**Crystals of space group P4/nmm and their band gap and volume per atom**

Calculations with LDA in GPAW 26.7.0 gave the band gap and volume per atom of 10 crystals of space group P4/nmm. The table shows the results.

```json
[
  {"crystal": "InSb", "band gap (eV)": 0.0, "volume per atom (Å³)": 26.57},
  {"crystal": "NiSiGe", "band gap (eV)": 0.0, "volume per atom (Å³)": 13.78},
  {"crystal": "GaAu", "band gap (eV)": 0.0, "volume per atom (Å³)": 16.72},
  {"crystal": "HfSiSe", "band gap (eV)": 0.0, "volume per atom (Å³)": 17.24},
  {"crystal": "CaBe2Ge2", "band gap (eV)": 0.0, "volume per atom (Å³)": 15.09},
  {"crystal": "CaZnSbF", "band gap (eV)": 0.3, "volume per atom (Å³)": 18.53},
  {"crystal": "NaZnAs", "band gap (eV)": 0.5, "volume per atom (Å³)": 19.04},
  {"crystal": "BiIO", "band gap (eV)": 1.5, "volume per atom (Å³)": 23.28},
  {"crystal": "KLiTe", "band gap (eV)": 2.6, "volume per atom (Å³)": 27.51},
  {"crystal": "SrBrF", "band gap (eV)": 4.9, "volume per atom (Å³)": 20.23}
]
```

In most cases, a larger volume per atom comes with a larger band gap. InSb and CaZnSbF break the pattern. The volume per atom is 26.57 Å³ for InSb and 18.53 Å³ for CaZnSbF. The band gap is 0.0 eV for InSb and 0.3 eV for CaZnSbF, so that of InSb is smaller.